For each of 7 point defects in crystals that contain arsenic, the table shows the gap between filled and empty levels and maximum atomic spin moment. These are calculated values (PBE0, VASP 6.6.1). The crystal structures were relaxed beforehand with PBEsol.

\begin{tabular}{lrrrr}
\hline
crystal & crystal structure & defect & gap between filled and empty levels (eV) & max. spin moment of an atom (μB) \\
\hline
Al5As4P & I-4m2 & Pb-doped, cell of 50 atoms & 1.186 & 0.11 \\
AlGa2As3 & P3m1 & As interstitial, cell of 25 atoms & 1.282 & 0.32 \\
AlAs & Pa-3 & As vacancy, cell of 31 atoms & 0.000 & 0.06 \\
Al5As3P2 & Imm2 & As vacancy (site 2 of 2), cell of 29 atoms & 1.154 & 0.05 \\
K4ZnAs2 & R-3m & Au-doped, cell of 28 atoms & 1.311 & 0.17 \\
B3SbAsP & P3m1 & As vacancy, cell of 23 atoms & 2.140 & 0.33 \\
Al5As2P3 & R3m & As vacancy (site 2 of 2), cell of 29 atoms & 0.000 & 0.09 \\
\hline
\end{tabular}

On the whole, the gap between filled and empty levels and the maximum atomic spin moment rise together, though not in every case. Compare the As vacancy in Al5As3P2 and the As vacancy in Al5As2P3. The gap between filled and empty levels is 1.154 eV for the As vacancy in Al5As3P2 and 0.000 eV for the As vacancy in Al5As2P3, so the As vacancy in Al5As3P2 has the larger gap between filled and empty levels. Still, its maximum atomic spin moment of 0.05 μB is smaller than the 0.09 μB of the As vacancy in Al5As2P3. The largest maximum atomic spin moment belongs to the As vacancy in B3SbAsP (0.33 μB), the smallest maximum atomic spin moment to the As vacancy in Al5As3P2 (0.05 μB).